# Crystals of space group Pmma that contain molybdenum and their calculated formation energy and mean nearest-neighbour distance

Listed below are the formation energy and mean nearest-neighbour distance of 9 crystals of space group Pmma that contain molybdenum. The values were calculated with VASP at the PBE level. Unlike the other quantities, the mean atomic mass is fixed by the chemical formula and requires no calculation.

| crystal | mean atomic mass (u) | formation energy (eV/atom) | mean nearest-neighbour distance (Å) |
|---|---|---|---|
| AgMo | 101.91 | 0.51 | 2.69 |
| WMoS6 | 59.02 | -0.09 | 2.22 |
| VMoC2 | 42.73 | -0.11 | 2.15 |
| WMoN2 | 76.95 | -0.31 | 2.18 |
| PtMo | 145.52 | -0.33 | 2.75 |
| IrMo | 144.09 | -0.34 | 2.73 |
| VNiMo2Si2 | 59.62 | -0.36 | 2.44 |
| WMoO5 | 51.40 | -1.96 | 1.90 |
| WMoO6 | 46.97 | -2.06 | 1.82 |

A broad positive correlation between mean nearest-neighbour distance and mean atomic mass is observed, with a larger mean nearest-neighbour distance mostly going together with a higher mean atomic mass. This tendency is not followed by WMoS6 and WMoN2. Although the mean nearest-neighbour distance of WMoS6 is larger (2.22 Å against 2.18 Å), its mean atomic mass of 59.02 u is lower than the 76.95 u of WMoN2.